Results for crystals that contain selenium: shear modulus, maximum zone-centre phonon frequency without LO shift, minimum optical phonon frequency and Poisson's ratio

Each row of the table is one of 11 crystals that contain selenium. The columns give the shear modulus, maximum zone-centre phonon frequency without LO shift, minimum optical phonon frequency and Poisson's ratio. All entries were obtained with MACE-MPA-0+D3(BJ) in MACE 0.3.16.

| crystal | structure | shear modulus (GPa) | max. phonon at Γ, no LO shift (cm⁻¹) | min. optical phonon at Γ (cm⁻¹) | Poisson's ratio |
|---|---|---|---|---|---|
| Sb2SeSI2 | Pmn2_1 | 10.60 | 289.1 | 23.8 | 0.297 |
| In2SeS | P-3m1 | 16.51 | 274.8 | 20.5 | 0.286 |
| SiSn3Se8 | P-3m1 | 16.67 | 339.9 | 13.9 | 0.263 |
| BiSbTe2Se | P2_1/m | 17.75 | 174.0 | 44.9 | 0.277 |
| ZrSn3Se8 | P-3m1 | 17.86 | 227.6 | 14.8 | 0.224 |
| Sb3AsTe4Se2 | R3m | 19.11 | 186.0 | 25.7 | 0.296 |
| ZrTiSe2S2 | P3m1 | 20.19 | 324.4 | 30.1 | 0.301 |
| HfSnSe2S2 | P2/m | 21.90 | 289.9 | 55.9 | 0.247 |
| HfSn3Se3S5 | Pm | 21.95 | 319.4 | 24.7 | 0.251 |
| ZrHf4Se10 | C2/m | 25.22 | 216.3 | 49.0 | 0.176 |
| WMo2Se3S3 | Cm | 43.79 | 422.4 | 92.0 | 0.243 |

The minimum optical phonon frequency and the shear modulus tend to rise together. This holds for most, though not necessarily all, entries. An exception appears with BiSbTe2Se and HfSn3Se3S5. With 44.9 cm⁻¹, BiSbTe2Se has the higher minimum optical phonon frequency, while HfSn3Se3S5 has 24.7 cm⁻¹. The shear modulus of BiSbTe2Se, 17.75 GPa, is lower than the 21.95 GPa of HfSn3Se3S5.